**Crystals of two elements: net spin moment per atom and mean nearest-neighbour distance**

The net spin moment per atom and mean nearest-neighbour distance in this table were calculated for 9 crystals of two elements with rVV10. The calculations were run in VASP. The mean atomic mass is taken from the formula of each crystal, not from the calculations.

<table>
<tr><th>crystal</th><th>mean atomic mass (u)</th><th>net moment per atom (μB)</th><th>mean nearest-neighbour distance (Å)</th></tr>
<tr><td>MnCl3 (P3_212)</td><td>40</td><td>1.000</td><td>2.3008</td></tr>
<tr><td>CrI3 (R-3)</td><td>108</td><td>0.750</td><td>2.7572</td></tr>
<tr><td>MnCl2 (P4/mmm)</td><td>42</td><td>1.570</td><td>2.3752</td></tr>
<tr><td>FeCo2 (P-3m1)</td><td>58</td><td>1.907</td><td>2.4936</td></tr>
<tr><td>VCl3 (R-3)</td><td>39</td><td>0.000</td><td>2.3926</td></tr>
<tr><td>NiO (rock salt)</td><td>37</td><td>0.908</td><td>2.1214</td></tr>
<tr><td>CrBr2 (C2/m)</td><td>71</td><td>1.333</td><td>2.5587</td></tr>
<tr><td>HfV (WC type)</td><td>115</td><td>0.550</td><td>2.8805</td></tr>
<tr><td>CrCl3 (P3_212)</td><td>40</td><td>0.750</td><td>2.3647</td></tr>
</table>

Taken as a whole, the table shows a tendency for the mean nearest-neighbour distance to be larger in crystals whose mean atomic mass is higher. Not every pair follows the pattern. For MnCl3 and VCl3, the mean atomic masses are 40 u and 39 u, so MnCl3 has the higher mean atomic mass, yet the mean nearest-neighbour distances are 2.3008 Å and 2.3926 Å, and the mean nearest-neighbour distance of MnCl3 is the smaller one. At 2.8805 Å, the mean nearest-neighbour distance of HfV is the largest listed here. The smallest value, 2.1214 Å, is that of NiO.